The table holds calculated band gap and formation energy. It covers 18 crystals that contain gallium. The method is PBEsol, and the program is Quantum ESPRESSO 7.5. The mean atomic mass follows directly from the formula of each crystal.

\begin{tabular}{lrrrr}
\hline
crystal & structure & band gap (eV) & mean atomic mass (u) & formation energy (eV/atom) \\
\hline
Ga4In2Sb5N & P3m1 & 0.00 & 94.3 & 0.119 \\
Ga4InSb3As2 & I-4m2 & 0.00 & 90.9 & -0.133 \\
GaIn4SbAs4 & R3m & 0.00 & 95.0 & -0.184 \\
Ga2In4As5P & C2 & 0.00 & 83.7 & -0.222 \\
Ga7Sb2P5 & R3m & 0.00 & 63.3 & -0.257 \\
Al2Ga6SbAs7 & P3m1 & 0.00 & 69.9 & -0.291 \\
Al3GaIn6P10 & C2 & 1.15 & 57.5 & -0.322 \\
Ga5In3N8 & Pm & 0.75 & 50.3 & -0.368 \\
Al3Ga2InAs3P3 & Cm & 1.24 & 54.4 & -0.391 \\
YAlGa2As4 & Pm & 0.19 & 69.4 & -0.403 \\
Al2GaInP4 & I-42m & 1.53 & 45.3 & -0.435 \\
Al4GaInP6 & Cm & 1.45 & 39.9 & -0.480 \\
Sc3Ta3Ga2N2 & Amm2 & 0.00 & 84.5 & -0.962 \\
Sr6GaP5 & P6\_3/mcm & 0.73 & 62.5 & -1.029 \\
Ga2CdO4 & Cc & 1.02 & 45.1 & -1.588 \\
ScAlGaBiO6 & R3 & 2.93 & 44.7 & -2.407 \\
TaNb3Ga4O16 & C2 & 3.17 & 41.4 & -2.436 \\
Ti2AlGaO6 & R3 & 0.00 & 28.8 & -2.637 \\
\hline
\end{tabular}

The band gaps mostly run against the mean atomic masses. A crystal with a higher mean atomic mass usually has a smaller band gap. Al3GaIn6P10 and Ti2AlGaO6 are one exception to this. The mean atomic mass of Al3GaIn6P10 is higher (57.5 u against 28.8 u). Its band gap is larger (1.15 eV against 0.00 eV). The mean band gap is 1.78 eV for the 4 crystals that contain oxygen. For the remaining crystals it is 0.50 eV. Ga2CdO4 and ScAlGaBiO6 have nearly the same mean atomic mass, 45.1 u and 44.7 u. Their band gaps differ clearly, at 1.02 eV and 2.93 eV.